### Reading a table of crystals of space group P-6m2 that contain sulfur: density, lattice parameter a and minimum direct gap

The density, lattice parameter a and minimum direct gap of 7 crystals of space group P-6m2 that contain sulfur appear in the table that follows. They come from calculations with LDA, carried out in CP2K. We should add that the mean atomic mass comes from the formula of each crystal rather than from the calculations.

```
crystal,density (g/cm³),a (Å),minimum direct gap (eV),mean atomic mass (u)
Y2GaInS6,4.07,4.19,0.3,55.47
InS,4.88,3.82,0.6,73.44
CdZnS2,4.75,4.17,0.7,60.48
MgPbSeS,6.34,3.89,0.8,85.63
GaInS2,4.52,3.67,0.9,62.17
GaS,4.11,3.54,1.5,50.89
Al2SeS,3.06,3.61,2.3,41.25
```

The lattice parameter a is largest for Y2GaInS6 (4.19 Å) and smallest for GaS (3.54 Å). As a general tendency, where the minimum direct gap is larger, the lattice parameter a is smaller. This does not hold for every pair. Although the minimum direct gap of CdZnS2 (0.7 eV) is larger than that of InS (0.6 eV), the lattice parameter a of CdZnS2 is larger: 4.17 Å against 3.82 Å.